The table collects EAM results from LAMMPS for the maximum shift of a host atom and outward shift of the neighbours of 18 aluminium vacancies.

```json
[
  {"crystal": "TiAl2", "crystal structure": "I4_1/amd", "defect": "Al vacancy (next to 6 Al and 6 Ti), cell of 23 atoms", "max. shift of a host atom (Å)": 0.043, "mean outward shift of neighbours (Å)": -0.013},
  {"crystal": "Al4Cu9", "crystal structure": "P-43m", "defect": "Al vacancy (11-fold site), cell of 51 atoms", "max. shift of a host atom (Å)": 0.291, "mean outward shift of neighbours (Å)": -0.105},
  {"crystal": "AlAg3", "crystal structure": "Cu3Au type", "defect": "Al vacancy, cell of 31 atoms", "max. shift of a host atom (Å)": 0.040, "mean outward shift of neighbours (Å)": -0.040},
  {"crystal": "Al7Co", "crystal structure": "P-6m2", "defect": "Al vacancy (site 1 of 4), cell of 31 atoms", "max. shift of a host atom (Å)": 0.127, "mean outward shift of neighbours (Å)": -0.126},
  {"crystal": "Al", "crystal structure": "P6_3/mmc", "defect": "Al vacancy (site 1 of 2), cell of 47 atoms", "max. shift of a host atom (Å)": 0.055, "mean outward shift of neighbours (Å)": -0.049},
  {"crystal": "Al3Cu2", "crystal structure": "Immm", "defect": "Al vacancy (next to 7 Al and 5 Cu), cell of 34 atoms", "max. shift of a host atom (Å)": 0.139, "mean outward shift of neighbours (Å)": -0.042},
  {"crystal": "Al3Cu", "crystal structure": "P-3m1", "defect": "Al vacancy (next to 9 Al and 3 Cu), cell of 35 atoms", "max. shift of a host atom (Å)": 0.049, "mean outward shift of neighbours (Å)": -0.041},
  {"crystal": "AlCo", "crystal structure": "P4/mmm", "defect": "Al vacancy, −0.5% biaxial strain in the (001) plane, cell of 31 atoms", "max. shift of a host atom (Å)": 0.033, "mean outward shift of neighbours (Å)": -0.031},
  {"crystal": "Al4Ni", "crystal structure": "R-3m", "defect": "Al vacancy (3-fold site), cell of 34 atoms", "max. shift of a host atom (Å)": 0.059, "mean outward shift of neighbours (Å)": -0.054},
  {"crystal": "AlCu3", "crystal structure": "P4/mmm", "defect": "Al vacancy, cell of 31 atoms", "max. shift of a host atom (Å)": 0.052, "mean outward shift of neighbours (Å)": -0.047},
  {"crystal": "TiAl", "crystal structure": "P4/mmm", "defect": "Al vacancy, cell of 31 atoms", "max. shift of a host atom (Å)": 0.018, "mean outward shift of neighbours (Å)": -0.013},
  {"crystal": "AlCuAg", "crystal structure": "P3m1", "defect": "Al vacancy, cell of 26 atoms", "max. shift of a host atom (Å)": 0.058, "mean outward shift of neighbours (Å)": -0.044},
  {"crystal": "Al5Ag3", "crystal structure": "Amm2", "defect": "Al vacancy (site 1 of 4), cell of 31 atoms", "max. shift of a host atom (Å)": 0.072, "mean outward shift of neighbours (Å)": -0.061},
  {"crystal": "Al7Ni", "crystal structure": "C2/m", "defect": "Al vacancy (next to 11 Al and 1 Ni), cell of 31 atoms", "max. shift of a host atom (Å)": 0.176, "mean outward shift of neighbours (Å)": -0.052},
  {"crystal": "Al5Cu", "crystal structure": "P-3m1", "defect": "Al vacancy (site 2 of 5), cell of 47 atoms", "max. shift of a host atom (Å)": 0.088, "mean outward shift of neighbours (Å)": -0.033},
  {"crystal": "MgAl2", "crystal structure": "Cmmm", "defect": "Al vacancy (site 3 of 3), cell of 35 atoms", "max. shift of a host atom (Å)": 0.199, "mean outward shift of neighbours (Å)": -0.055},
  {"crystal": "AlCuPt2", "crystal structure": "Pmmm", "defect": "Al vacancy, +1% biaxial strain in the (100) plane, cell of 31 atoms", "max. shift of a host atom (Å)": 0.183, "mean outward shift of neighbours (Å)": -0.087},
  {"crystal": "MgAl3", "crystal structure": "Cmmm", "defect": "Al vacancy (next to 10 Al and 2 Mg), cell of 31 atoms", "max. shift of a host atom (Å)": 0.095, "mean outward shift of neighbours (Å)": -0.043}
]
```

In most cases, the crystal with the larger maximum shift of a host atom has the smaller outward shift of the neighbours. Compared with the Al vacancy in Al4Ni, the Al vacancy in Al3Cu2 has a larger maximum shift of a host atom (0.139 Å against 0.059 Å) but a larger outward shift of the neighbours (−0.042 Å against −0.054 Å), contrary to the trend. With 0.291 Å, the Al vacancy in Al4Cu9 tops the table in maximum shift of a host atom, and the Al vacancy in TiAl comes last with 0.018 Å.